The table lists the density and volume per atom of 14 crystals that contain lanthanum, calculated with PBE in VASP 6.6.1. Mean atomic masses come directly from the formulas, not from the calculations.

```
crystal   structure  density (g/cm³)  mean atomic mass (u)  volume per atom (Å³)
LaF5          F-43m             5.66                  39.0                 11.43
LaTaTl3        R-3m             8.66                 186.6                 35.78
La3B2         Pm-3m             5.32                  87.7                 27.37
LaRu2P2      I4/mmm             7.52                  80.6                 17.79
LaSc2F       P6/mmm             3.43                  62.0                 30.01
LaRhGe3        I4mm             7.55                  91.9                 20.23
RbLa2Cl2      P-3m1             3.26                  86.8                 44.18
LaAlH6         R-3m             3.68                  21.5                  9.70
La2O         P4/mmm             7.00                  97.9                 23.22
LaCoPO       P4/nmm             6.12                  61.2                 16.61
LaH3          Fm-3m             5.47                  35.5                 10.78
La3N          Fm-3m             7.69                 107.7                 23.24
LaTe4         P-43m             5.51                 129.9                 39.10
LaIrSi3        I4mm             7.55                  83.1                 18.27
```

The mean atomic mass and the volume per atom tend to rise together: where the mean atomic mass is higher, the volume per atom is usually larger. Compare LaRhGe3 and LaSc2F: the mean atomic mass of LaRhGe3 is higher (91.9 u against 62.0 u), while its volume per atom of 20.23 Å³ is smaller than the 30.01 Å³ of LaSc2F. RbLa2Cl2 has the largest volume per atom, at 44.18 Å³. LaAlH6 has the smallest, at 9.70 Å³. La3B2 and RbLa2Cl2 are almost equal in mean atomic mass, 87.7 u and 86.8 u, while the volume per atom is 27.37 Å³ for La3B2 and 44.18 Å³ for RbLa2Cl2.